For 12 crystals that contain molybdenum, the table gives the band gaps as calculated with HSE06 in VASP. The crystal structures used here are relaxed beforehand with PBE+D3(BJ). The column for mean atomic mass comes from the formula alone. The calculations do not establish that each crystal can be made, and a few of them exist only on paper.

```
crystal	band gap (eV)	mean atomic mass (u)
W3MoSe8 (Pmm2)	1.29	107
W3MoS8 (Pmm2)	1.36	75
MoSnSeS3 (P3m1)	0.00	65
MoSeS (P6_3mc)	1.20	69
WMo2S6 (Cm)	1.40	63
Mo2TeSe3 (P-6m2)	0.70	93
WMoSe4 (P-3m1)	1.25	99
W2Mo2TeSe7 (P3m1)	0.99	103
WMoS4 (Pmn2_1)	0.00	68
TaVMo2O11 (R3m)	2.44	40
Ti2Mo2Se5S3 (P3m1)	0.00	65
MoSnSe3S (P3m1)	0.00	81
```

The band gap does not follow the mean atomic mass in any clear way here. With 69 u and 68 u, MoSeS and WMoS4 hardly differ in mean atomic mass. Their band gaps, 1.20 eV and 0.00 eV, differ clearly.